## Density of states near the Fermi level and work function for films with (110) faces

The following values are calculated, not measured: density of states near the Fermi level and work function for 8 films with (110) faces, obtained with PBEsol in VASP. Structural relaxation was carried out separately, with PBE, prior to these calculations.

| crystal | crystal structure | film | DOS within 0.2 eV of the Fermi level (states/eV per atom) | work function (eV) |
|---|---|---|---|---|
| LiInCdNi(110) | F-43m | 4.5 Å | 0.64 | 3.84 |
| WMoN(110) | P2/m | 7.4 Å | 0.65 | 4.15 |
| TiNiCu(110) | I4mm | 4.4 Å | 0.91 | 4.41 |
| ZnNi(110) | P4/mmm | 11.5 Å | 0.42 | 4.60 |
| MnNi2Ge(110) | Heusler | 8.2 Å | 0.67 | 4.63 |
| Ta2RuRe(110) | Heusler | 9.0 Å | 0.70 | 4.80 |
| NiMo(110) | P4/nmm | 11.1 Å | 1.30 | 4.96 |
| Pt4Ru(110) | I4/mmm | 3.9 Å | 1.53 | 5.74 |

Crystals with a larger work function tend to have a higher density of states near the Fermi level as well, although the trend is not strict. An exception is ZnNi(110): its work function (4.60 eV) is larger than that of WMoN(110) (4.15 eV), yet its density of states near the Fermi level (0.42 states/eV per atom) is lower than that of WMoN(110) (0.65 states/eV per atom). The density of states near the Fermi level ranges from 0.42 states/eV per atom for ZnNi(110) to 1.53 states/eV per atom for Pt4Ru(110).